The following table collects calculated values of the mean nearest-neighbour distance, minimum direct gap and ionisation energy for 8 films that contain bismuth. Each value was obtained with PBE, as implemented in VASP.

```
crystal,crystal structure,film,mean nearest-neighbour distance (Å),minimum direct gap (eV),ionisation energy (eV)
CaMg2Bi2(0001),P-3m1,22.8 Å,2.9985,0.460,3.749
Al4Bi2SbP(11-20),P3m1,10.8 Å,2.5883,0.873,4.591
Bi2SeO2(101),I4/mmm,7.5 Å,2.3279,1.866,4.744
Bi2SO2(101),I4/mmm,7.4 Å,2.3007,2.067,4.959
NaBiO2(001),C2/c,7.2 Å,2.2169,1.350,4.369
Ba2TaBiO6(010),C2/m,12.2 Å,2.1427,2.623,5.192
Na2BiSbO4(100),C2,5.9 Å,2.1061,2.093,5.351
LiBiO3(11-20),R-3c,8.2 Å,1.9753,0.174,7.201
```

The mean nearest-neighbour distance ranges from 1.9753 Å for LiBiO3(11-20) to 2.9985 Å for CaMg2Bi2(0001). A higher ionisation energy usually goes together with a smaller mean nearest-neighbour distance in this table. The tendency does not hold for Bi2SeO2(101) and NaBiO2(001): Bi2SeO2(101) has the higher ionisation energy, 4.744 eV against 4.369 eV, but a larger mean nearest-neighbour distance, 2.3279 Å against 2.2169 Å.